Here are 17 point defects in crystals that contain niobium, each with its substitution energy and change in volume per atom. None of these numbers is measured. They come from PET-MAD-S 1.6 calculations that I ran in UPET.

```
crystal    crystal structure                      defect  substitution energy (eV)  change in volume (%)
Hf5NbC6                P-3m1  Sn-doped, cell of 48 atoms                       4.4                 0.716
HfNbO4                 P-4m2  In-doped, cell of 24 atoms                       4.4                 1.093
Nb2Si3C5                P3m1  Ge-doped, cell of 40 atoms                       3.6                 2.829
NbN                NiAs type  Zn-doped, cell of 36 atoms                       2.4                −0.574
TaNbAsP                 Imm2  Ge-doped, cell of 36 atoms                       0.7                 0.043
Sr2TiNbO6               I4/m  Ca-doped, cell of 30 atoms                       0.5                −0.994
TaNbO5                  P2/m  Zr-doped, cell of 28 atoms                       0.4                 1.687
TaNb2C3                P-3m1   V-doped, cell of 24 atoms                       0.4                −1.698
Nb                       bcc  Zr-doped, cell of 32 atoms                       0.2                 0.695
Nb2Cd3P4               P-43m  Ag-doped, cell of 36 atoms                       0.1                −0.575
Hf3NbN4                Pm-3m  Zr-doped, cell of 32 atoms                      −0.1                 0.328
Ti4Nb3Al9             P4/mmm  Zr-doped, cell of 32 atoms                      −0.1                 1.189
TaNbRu2               P4/mmm  Hf-doped, cell of 32 atoms                      −0.7                 0.306
TaNbC2                    Cm  Zr-doped, cell of 24 atoms                      −0.8                 0.948
Zr2TaNbN4               Pmm2  Ti-doped, cell of 32 atoms                      −1.0                −0.581
Zr3NbC4                 R-3m   S-doped, cell of 32 atoms                      −1.1                 2.109
Nb2C                    Pnma   N-doped, cell of 24 atoms                      −1.2                −0.405
```

The largest change in volume per atom in the table belongs to Ge-doped Nb2Si3C5, at 2.829 %, and the smallest to V-doped TaNb2C3, at −1.698 %. There is no obvious pattern connecting the substitution energy with the change in volume per atom in this set. Each defect is neutral, and its energy is given for atoms exchanged with the pure elements.